Table of formation energy and net spin moment per atom for crystals of space group R-3m

The table below covers 12 crystals of space group R-3m. For each one it gives the formation energy and net spin moment per atom as I computed them with PBEsol in VASP 6.6.1. Keep in mind that these calculations say nothing about whether every crystal here can be made. Some are only hypothetical.

| crystal | formation energy (eV/atom) | net moment per atom (μB) |
|---|---|---|
| InCuF4 | -1.8577 | 0.0 |
| Co3GeSnS2 | -0.4142 | 0.1 |
| Cs4MnAs2Cl12 | -1.4243 | 0.3 |
| Ni2PdPt | 0.0109 | 0.5 |
| GdMg2Pt9 | -0.6053 | 0.6 |
| MgCr4O8 | -2.0358 | 0.8 |
| Co3Ru | 0.1540 | 1.0 |
| Th2Co17 | -0.1098 | 1.2 |
| CrFeCo4Ge2 | -0.1760 | 1.2 |
| TbLuTe2 | -1.3298 | 1.4 |
| GdScTe2 | -1.3103 | 1.7 |
| Fe3Co2O5 | -0.7769 | 1.8 |

I get the highest formation energy for Co3Ru, 0.1540 eV/atom, and the lowest formation energy for MgCr4O8, -2.0358 eV/atom. The formation energy tells you little about the net spin moment per atom in this table. I don't see a consistent pattern. The 5 crystals that contain cobalt have a mean formation energy of -0.2646 eV/atom, the others one of -1.2218 eV/atom.